## Results for films that contain iron: density of states near the Fermi level and net spin moment per atom

Calculations with WC in FLEUR MaX-R8.1 were made for 16 films that contain iron, and the density of states near the Fermi level and net spin moment per atom obtained from them are listed below. The atomic positions and cells had been relaxed with PBE before the present calculations were made.

| crystal | crystal structure | film | DOS within 0.2 eV of the Fermi level (states/eV per atom) | net moment per atom (μB) |
|---|---|---|---|---|
| FeNi3(111) | Cu3Au type | 8.2 Å | 0.86 | 1.2 |
| FeSb2(010) | – | 10 Å, Sb at the surface | 0.80 | 0.5 |
| MnFeNi(110) | – | 8 Å, Fe at the surface | 1.17 | 2.3 |
| FeCo2Pt(110) | – | 8 Å, Pt at the surface | 1.05 | 1.7 |
| FeCo(110) | – | 8 Å, Co at the surface | 1.02 | 2.2 |
| Al2FeNi3(110) | – | 12 Å, Fe at the surface | 0.67 | 0.6 |
| Fe2Ni2W(0001) | – | 8 Å, W at the surface | 1.11 | 0.8 |
| Fe2NiPt3(001) | P2/m | 13.2 Å | 1.04 | 1.3 |
| Fe3Co(010) | Cmmm | 8.1 Å | 0.92 | 2.4 |
| Nb3Fe2(110) | – | 12 Å, Fe at the surface | 1.45 | 0.9 |
| MnFeNi2(110) | P4/mmm | 7.4 Å | 0.91 | 2.0 |
| FeNi(110) | – | 8 Å, Ni at the surface | 1.00 | 1.6 |
| Fe2Co5(001) | – | 12 Å, Fe at the surface | 1.24 | 2.0 |
| Fe3Ru2(110) | – | 10 Å, Ru at the surface | 1.22 | 1.5 |
| Fe3Sn2Sb4(010) | – | 10 Å, Sn at the surface | 0.93 | 0.5 |
| Fe2Co(100) | Fmmm | 7.1 Å | 0.98 | 2.4 |

Crystals that contain cobalt, of which there were 5, had a mean net spin moment per atom of 2.1 μB, compared with 1.2 μB for all others. The values of the density of states near the Fermi level were scattered without a clear pattern when set against the net spin moment per atom.